### Computed values: band gap, in-plane Young's modulus, ionisation energy and electron affinity of single layers

The table lists the band gap, in-plane Young's modulus, ionisation energy and electron affinity of 6 single layers. All values were calculated with vdW-DF-cx in SIESTA.

| crystal | band gap (eV) | in-plane Young's modulus (N/m) | ionisation energy (eV) | electron affinity (eV) |
|---|---|---|---|---|
| SnI2 | 2.239 | 16 | 5.704 | 3.5 |
| CaI2 | 3.843 | 20 | 6.471 | 2.6 |
| CdI2 | 2.486 | 27 | 6.089 | 3.6 |
| As | 0.708 | 39 | 4.535 | 3.8 |
| P | 0.769 | 56 | 5.020 | 4.3 |
| GaSe | 2.097 | 71 | 5.810 | 3.7 |

Crystals with a larger band gap mostly have a higher ionisation energy as well. Check SnI2 and GaSe for yourself. SnI2 has the larger band gap (2.239 eV, against 2.097 eV for GaSe), yet its ionisation energy (5.704 eV) is lower than that of GaSe (5.810 eV).

Averaged over the 3 crystals that contain iodine, the band gap is 2.856 eV. Averaged over the others, it is 1.191 eV. The band gap ranges from 0.708 eV for As to 3.843 eV for CaI2.